The following 11 point defects in crystals that contain hafnium were calculated with PBEsol in VASP, and the table gives their density of states near the Fermi level, distance to the site's neighbours and change in volume per atom.

```
crystal,crystal structure,defect,DOS within 0.4 eV of the Fermi level (states/eV per atom),mean distance to neighbours (Å),change in volume (%)
HfCoNiSi2,I-4m2,"Fe-doped, cell of 25 atoms",0.6,2.2358,0.08
HfTiW2O8,Cmm2,6.25% H,0.4,2.0056,-0.53
ZrHfSi2,Amm2,"As-doped, cell of 24 atoms",0.4,2.7134,0.48
HfMoSi,Pnma,25% Al,0.4,2.7215,1.70
Hf2TiN3,I4/mmm,"Nb-doped, cell of 30 atoms",0.4,2.2293,-0.54
Hf3Al2WC2,P3m1,"Si-doped, cell of 32 atoms",0.3,2.4084,3.45
Zr3HfN4,Pm-3m,"B-doped, cell of 32 atoms",0.3,2.2883,1.19
Hf2MoSiC4,P3m1,"N-doped, cell of 32 atoms",0.3,2.0483,-0.36
Zr2Hf2C3N,R-3m,"Mo-doped, cell of 32 atoms",0.2,2.2582,-0.98
HfNbO4,P-4m2,"La-doped, cell of 24 atoms",0.2,2.4536,9.59
ZrHfCN,R3m,"Na-doped, cell of 28 atoms",0.2,2.3950,0.59
```

La-doped HfNbO4 has the largest change in volume per atom in this set (9.59 %). The smallest value is that of Mo-doped Zr2Hf2C3N (-0.98 %). Crystals with a larger change in volume per atom tend to have a larger distance to the site's neighbours as well, though not in every case. N-doped Hf2MoSiC4 and Mo-doped Zr2Hf2C3N do not follow this tendency. N-doped Hf2MoSiC4 has the larger change in volume per atom (-0.36 % against -0.98 %), but its distance to the site's neighbours (2.0483 Å) is smaller than that of Mo-doped Zr2Hf2C3N (2.2582 Å).